PET-OMAD-S calculations in UPET give the mean nearest-neighbour distance and surface energy shown below for 15 films with (110) faces.

| crystal | crystal structure | film | mean nearest-neighbour distance (Å) | surface energy (J/m²) |
|---|---|---|---|---|
| TaMo(110) | CsCl type | 18.1 Å | 2.73 | 2.886 |
| V(110) | bcc | 8.4 Å | 2.46 | 2.445 |
| AlPt(110) | P2_13 | 10.4 Å | 2.52 | 1.826 |
| Y4HfN5(110) | I4/m | 16.0 Å | 2.28 | 1.746 |
| Zr4AgAu(110) | P4/mmm | 9.2 Å | 2.90 | 1.668 |
| Au(110) | fcc | 5.7 Å | 2.76 | 1.210 |
| Mo5As4(110) | I4/m | 13.5 Å | 2.51 | 1.052 |
| YAu(110) | CsCl type | 12.7 Å | 2.97 | 0.944 |
| GaP(110) | zinc blende | 15.4 Å | 2.34 | 0.882 |
| MgAu(110) | CsCl type | 20.8 Å | 2.80 | 0.878 |
| LuNbO4(110) | I4_1/amd | 10.1 Å | 1.90 | 0.415 |
| ZnSe(110) | zinc blende | 10.0 Å | 2.40 | 0.397 |
| Li2GaPTe(110) | P4/mmm | 7.6 Å | 2.52 | 0.359 |
| LiInTe2(110) | I-42d | 4.6 Å | 2.81 | 0.205 |
| Rb2NiF6(110) | Fm-3m | 11.9 Å | 2.03 | 0.168 |

The surface energy spans from 0.168 J/m² for Rb2NiF6(110) to 2.886 J/m² for TaMo(110). Here the mean nearest-neighbour distance and the surface energy are not clearly related. TaMo(110) and Au(110) have nearly the same mean nearest-neighbour distance (2.73 Å, 2.76 Å) but clearly different surface energies (2.886 J/m², 1.210 J/m²).